For 7 crystals that contain niobium we calculated the density and mean nearest-neighbour distance with SCAN in VASP, and the results are in the table below. Unlike the other columns, the mean atomic mass needs no calculation beyond the formula.

| crystal | structure | density (g/cm³) | mean atomic mass (u) | mean nearest-neighbour distance (Å) |
|---|---|---|---|---|
| NbAl5Rh4 | P4/mmm | 7.8 | 64 | 2.5821 |
| NbAlO4 | P-4m2 | 5.2 | 31 | 1.8931 |
| NbC | NiAs type | 7.7 | 52 | 2.2500 |
| NbP | I4_1md | 6.5 | 62 | 2.5326 |
| ScNbO4 | P-4m2 | 5.3 | 34 | 2.0085 |
| ZrNbRu2Si2 | Pm | 8.1 | 74 | 2.5290 |
| TiNbSi2 | P-6m2 | 5.3 | 49 | 2.6709 |

There is a rough trend that the mean atomic mass is higher where the density is higher. NbC and NbP go the other way. Although the density of NbC (7.7 g/cm³) is higher than that of NbP (6.5 g/cm³), the mean atomic mass of NbC (52 u) is lower than that of NbP (62 u). NbP is the less dense of the two even though its atoms are heavier. The reason is that they take up more room, with a volume per atom of 15.833 Å³ against 11.373 Å³ for NbC. NbAlO4 and TiNbSi2 have nearly the same density (5.2 g/cm³ and 5.3 g/cm³), but clearly different mean atomic masses (31 u and 49 u). ZrNbRu2Si2 comes out with the highest density, at 8.1 g/cm³, while NbAlO4 has the lowest density, at 5.2 g/cm³.